Table contents: formation energy, maximum zone-centre phonon frequency without LO shift and Young's modulus of 12 crystals of space group P-3m1, from PET-OMat-S calculations performed with UPET.

\begin{tabular}{lrrr}
\hline
crystal & formation energy (eV/atom) & max. phonon at Γ, no LO shift (cm⁻¹) & Young's modulus (GPa) \\
\hline
Nb4Cr2C3 & -0.2881 & 638 & 217.12 \\
In4CoCu7 & 0.0858 & 190 & 47.81 \\
CrFeSb2 & 0.0603 & 226 & 140.12 \\
ZrCo2Si6 & -0.4328 & 400 & 159.44 \\
Cu2AuSn3 & -0.0941 & 213 & 68.00 \\
TaMoC2 & -0.1255 & 641 & 427.19 \\
AuPd5Sn6 & -0.4516 & 196 & 57.94 \\
Ni2Ge3 & -0.0828 & 221 & 44.51 \\
Cu4AgS4 & -0.1603 & 428 & 39.88 \\
ZrHfTaN3 & -1.5278 & 535 & 301.29 \\
Hf4Al2CN & -0.9165 & 612 & 231.89 \\
In4Au3Sn2 & -0.2165 & 119 & 38.59 \\
\hline
\end{tabular}

In most cases the maximum zone-centre phonon frequency without LO shift is higher where the Young's modulus is higher. Compared with Cu4AgS4, Cu2AuSn3 has a higher Young's modulus (68.00 GPa against 39.88 GPa), while its maximum zone-centre phonon frequency without LO shift is lower (213 cm⁻¹ against 428 cm⁻¹).